# Calculated density of states near the Fermi level and work function for films with (100) faces

Below are 13 films with (100) faces with their density of states near the Fermi level and work function, all computed at the optB88-vdW level using SIESTA. Before these calculations, the crystal structures were relaxed with PBEsol.

<table>
<tr><th>crystal</th><th>crystal structure</th><th>film</th><th>DOS within 0.2 eV of the Fermi level (states/eV per atom)</th><th>work function (eV)</th></tr>
<tr><td>LiIr3(100)</td><td>Imm2</td><td>4.0 Å</td><td>1.3</td><td>4.16</td></tr>
<tr><td>Ta3Ga2(100)</td><td>P4/mbm</td><td>6.8 Å</td><td>0.8</td><td>4.17</td></tr>
<tr><td>Nb2Te3(100)</td><td>C2/m</td><td>18.6 Å</td><td>0.6</td><td>4.68</td></tr>
<tr><td>AgIrGe2(100)</td><td>Pmn2_1</td><td>3.7 Å</td><td>0.7</td><td>4.96</td></tr>
<tr><td>TiNiGe2(100)</td><td>Pmn2_1</td><td>5.8 Å</td><td>0.8</td><td>4.46</td></tr>
<tr><td>BaSi(100)</td><td>Cmcm</td><td>7.4 Å</td><td>0.7</td><td>2.12</td></tr>
<tr><td>NbRuO4(100)</td><td>Cmmm</td><td>13.0 Å</td><td>0.7</td><td>5.12</td></tr>
<tr><td>CoPdGe(100)</td><td>P4/nmm</td><td>7.1 Å</td><td>1.1</td><td>4.66</td></tr>
<tr><td>TiCrO4(100)</td><td>Cmmm</td><td>6.4 Å</td><td>0.4</td><td>6.26</td></tr>
<tr><td>Ni3Ru(100)</td><td>Pmmn</td><td>8.2 Å</td><td>1.7</td><td>5.18</td></tr>
<tr><td>PtSi(100)</td><td>Pnma</td><td>5.6 Å</td><td>0.6</td><td>5.15</td></tr>
<tr><td>VIr3(100)</td><td>I4/mmm</td><td>5.7 Å</td><td>1.3</td><td>4.69</td></tr>
<tr><td>CuAg2Sn(100)</td><td>Pmn2_1</td><td>9.2 Å</td><td>0.2</td><td>4.56</td></tr>
</table>

No clear link between work function and density of states near the Fermi level appears in these data. Of all entries, TiCrO4(100) has the largest work function, at 6.26 eV, and BaSi(100) the smallest, at 2.12 eV. With almost equal work functions, 5.12 eV for NbRuO4(100) and 5.18 eV for Ni3Ru(100), the two still differ clearly in density of states near the Fermi level: 0.7 states/eV per atom against 1.7 states/eV per atom.